Below are the electron affinity and minimum direct gap of 13 films that contain tin, all calculated with r2SCAN in the unnamed code.

```
crystal          crystal structure                    film  electron affinity (eV)  minimum direct gap (eV)
ZnSnF6(10-10)                  R-3                   7.6 Å                     5.8                    2.997
Ba2SnPbO6(100)                I4/m                  11.8 Å                     5.5                    0.719
SnO2(0001)                  P3_221                  12.5 Å                     5.5                    2.127
SnSiO4(010)                   Cmmm                  12.7 Å                     5.3                    2.327
Sn3TeSe3S2(110)                  –  8 Å, Te at the surface                     4.9                    0.641
BeCdSn2P4(100)                 I-4                  14.2 Å                     4.7                    0.326
IrSnSe(100)                 P2_1/c                  11.8 Å                     4.0                    0.424
SrCdSnH2(11-20)               P3m1                  14.2 Å                     3.7                    0.906
Sn2SeS(11-20)                 R-3m                   4.2 Å                     3.5                    1.667
SnPbTeS(11-20)                 R3m                   8.8 Å                     3.5                    1.288
Si2Ge3Sn(11-20)               P3m1         6.0 Å, H-capped                     3.1                    1.708
WSnO4(110)                  I4_1md                   4.8 Å                     2.7                    3.769
CaSnO3(10-11)                  R-3                   9.1 Å                     2.4                    2.824
```

ZnSnF6(10-10) has the largest electron affinity in the table, at 5.8 eV, and CaSnO3(10-11) the smallest, at 2.4 eV. Between the minimum direct gap and the electron affinity there is no clear connection in these results.